## Elastic constant C44 and maximum zone-centre phonon frequency without LO shift of crystals that contain lanthanum: calculated values

We calculated the elastic constant C44 and maximum zone-centre phonon frequency without LO shift of 13 crystals that contain lanthanum using PET-MAD-S 1.6 as implemented in UPET 0.3.1. The table below collects the values.

\begin{tabular}{lrrr}
\hline
crystal & structure & C44 (GPa) & max. phonon at Γ, no LO shift (cm⁻¹) \\
\hline
LaGaRu & P4/nmm & 15.34 & 220.05 \\
LaYSi & I4/mmm & 21.87 & 248.72 \\
LaB5C & P4mm & 86.66 & 1183.46 \\
LaH2 & fluorite & 45.02 & 933.00 \\
LaAs & rock salt & 32.45 & 135.32 \\
BaLi4La & F-43m & 5.00 & 295.23 \\
LaPt2Sn & P4/mmm & 5.32 & 145.38 \\
LaAl8Cu4 & I4/mmm & 53.24 & 332.03 \\
La2VMoN4 & P-6m2 & 96.43 & 708.03 \\
La2TiMoN4 & P-6m2 & 96.29 & 700.96 \\
LaRuC & P4/nmm & 31.84 & 497.16 \\
LaZn & CsCl type & 21.74 & 109.85 \\
LaPd3Se4 & Pm-3n & 25.51 & 241.85 \\
\hline
\end{tabular}

Broadly, the crystals with the higher elastic constants C44 were also those with the higher maximum zone-centre phonon frequencies without LO shift. A counterexample came from LaAs and BaLi4La: with 32.45 GPa the elastic constant C44 of LaAs was higher than the 5.00 GPa of BaLi4La, but its maximum zone-centre phonon frequency without LO shift of 135.32 cm⁻¹ was lower than 295.23 cm⁻¹.